We calculate the minimum direct gaps of 11 crystals of two elements with HSE06@PBE in GPAW 26.7.0, and the table below gives the results. All structures have already been relaxed with r2SCAN, and we use them as they are. We add the mean atomic mass from the formula. It is not a result of the calculations.

<table>
<tr><th>crystal</th><th>structure</th><th>mean atomic mass (u)</th><th>minimum direct gap (eV)</th></tr>
<tr><td>Si11C</td><td>C2</td><td>26.7</td><td>1.0</td></tr>
<tr><td>P2S5</td><td>Fdd2</td><td>31.7</td><td>2.6</td></tr>
<tr><td>GeO2</td><td>P6_3/mmc</td><td>34.9</td><td>4.9</td></tr>
<tr><td>Si11Sn</td><td>C2</td><td>35.6</td><td>1.2</td></tr>
<tr><td>Y2O3</td><td>Ia-3</td><td>45.2</td><td>5.7</td></tr>
<tr><td>Ge7C5</td><td>R3</td><td>47.4</td><td>1.4</td></tr>
<tr><td>Sr3P4</td><td>Fdd2</td><td>55.3</td><td>1.7</td></tr>
<tr><td>SiGe2</td><td>Imma</td><td>57.8</td><td>1.0</td></tr>
<tr><td>HgP4</td><td>P2_1/c</td><td>64.9</td><td>1.2</td></tr>
<tr><td>LiI</td><td>Cmcm</td><td>66.9</td><td>5.1</td></tr>
<tr><td>RbSb2</td><td>C2/m</td><td>109.7</td><td>1.2</td></tr>
</table>

The 3 crystals that contain silicon have a mean minimum direct gap of 1.1 eV, the others one of 3.0 eV. Sorting by minimum direct gap leaves the mean atomic mass without a clear pattern.